The table below lists the formation energy and mean nearest-neighbour distance of 16 crystals of space group R-3m, all calculated with PET-MAD-S 1.6 in UPET 0.3.1.

```
crystal,formation energy (eV/atom),mean nearest-neighbour distance (Å)
Hf3N2,-1.5830,2.269
Sn5Te3Se2,-0.3282,3.108
ZrTiN2,-1.9313,2.191
TaV2B6,-0.7616,1.933
Zr2HfTa2N5,-1.5793,2.233
CsPt2Se3,-0.7819,2.658
Li2Pd3SN8,0.8649,1.870
InAgCl2,-0.7645,2.883
K4ZnP2,-0.5412,2.825
MoSn3S8,-0.5255,2.496
BaSrI2F2,-2.9417,2.969
ScInN2,-1.0769,2.269
KScTe2,-1.5220,3.092
LiAu,-0.4212,2.703
Zr2HfV2N5,-1.6240,2.170
BaSnF6,-3.3873,2.079
```

For the crystals listed, the formation energy and the mean nearest-neighbour distance appear to vary independently of each other. In this set, Sn5Te3Se2 stands at the top in mean nearest-neighbour distance, with 3.108 Å, and Li2Pd3SN8 at the bottom, with 1.870 Å. A similar formation energy does not guarantee a similar mean nearest-neighbour distance. For TaV2B6 the two values are −0.7616 eV/atom and 1.933 Å, and for InAgCl2 they are −0.7645 eV/atom and 2.883 Å.